# Table of formation energy, density, lattice parameter b and lattice parameter a for crystals of space group P2/c

The table below lists 10 crystals of space group P2/c. For each crystal it gives the formation energy, density, lattice parameter b and lattice parameter a. All values were calculated with PBEsol in SIESTA.

| crystal | formation energy (eV/atom) | density (g/cm³) | b (Å) | a (Å) |
|---|---|---|---|---|
| MgWSe4 | −0.4182 | 6.20 | 7.64 | 5.826 |
| MgWS4 | −0.7391 | 4.63 | 7.18 | 5.634 |
| ZnWO4 | −2.0739 | 7.91 | 5.71 | 4.679 |
| MgWO4 | −2.5631 | 6.81 | 5.70 | 4.710 |
| ZrSnO4 | −2.5200 | 5.29 | 5.69 | 5.689 |
| TiWO4 | −2.6020 | 7.76 | 5.60 | 4.667 |
| Co2CuPtO4 | −0.9904 | 9.26 | 5.58 | 6.064 |
| ZrTiO4 | −3.3512 | 4.39 | 5.50 | 5.480 |
| ZrGeO4 | −2.4678 | 5.02 | 5.50 | 5.469 |
| LiLuF4 | −3.8354 | 6.28 | 5.19 | 5.057 |

Which crystal has the largest lattice parameter b? The answer is MgWSe4, with 7.64 Å. The smallest lattice parameter b is found for LiLuF4, with 5.19 Å. A pattern appears when we sort by formation energy. As the formation energy becomes higher, the lattice parameter b mostly becomes larger. Some crystals may break the pattern.

Take Co2CuPtO4 and MgWO4 as a counterexample. Their formation energy values are −0.9904 eV/atom and −2.5631 eV/atom. Their lattice parameter b values are 5.58 Å and 5.70 Å. So Co2CuPtO4 has the higher formation energy, but its lattice parameter b is smaller. Now split the table into two groups. 3 crystals contain magnesium. Their mean lattice parameter b is 6.84 Å. The remaining crystals have a mean lattice parameter b of 5.54 Å. Follow the lattice parameter b along MgWO4 5.70 Å, MgWS4 7.18 Å, MgWSe4 7.64 Å. It increases each time the changing element moves one row down its group.